For each of 8 point defects in crystals that contain zinc, the table gives the outward shift of the neighbours, gap between filled and empty levels and defect formation energy as calculated with r2SCAN+D4 in the unnamed code.

| crystal | crystal structure | defect | mean outward shift of neighbours (Å) | gap between filled and empty levels (eV) | defect formation energy (eV) |
|---|---|---|---|---|---|
| Zn4SeS3 | P-43m | Se-on-S antisite, cell of 32 atoms | 0.09 | 2.424 | 0.43 |
| ZnO | zinc blende | O vacancy, cell of 31 atoms | -0.21 | 2.234 | 0.84 |
| Zn2Cd2SeS3 | P3m1 | Se vacancy (next to 4 Cd), cell of 47 atoms | -0.56 | 1.584 | 2.13 |
| ZnCd5Se3S3 | P3m1 | S vacancy (site 1 of 3), cell of 47 atoms | -0.24 | 1.413 | 3.12 |
| Zn7Te4S3 | Imm2 | S vacancy (site 1 of 2), cell of 27 atoms | -0.12 | 1.078 | 4.03 |
| Ca3Zn2Cu2P4 | P-3m1 | P vacancy (3-fold site), cell of 32 atoms | 0.02 | 0.000 | 4.70 |
| Zn3HgS4 | P-4m2 | Zn vacancy (site 1 of 2), +1.2% biaxial strain in the (001) plane, cell of 31 atoms | -0.07 | 0.000 | 4.35 |
| MgZnSiO4 | Imma | Zn vacancy, cell of 27 atoms | 0.08 | 0.000 | 5.47 |

Taking the 3 crystals that contain selenium separately gives a mean gap between filled and empty levels of 1.807 eV, while the remaining crystals average 0.662 eV. Crystals with a higher defect formation energy tend to have a smaller gap between filled and empty levels.

Only neutral defects are included, and their energies are stated relative to the pure elements as the source and sink of atoms.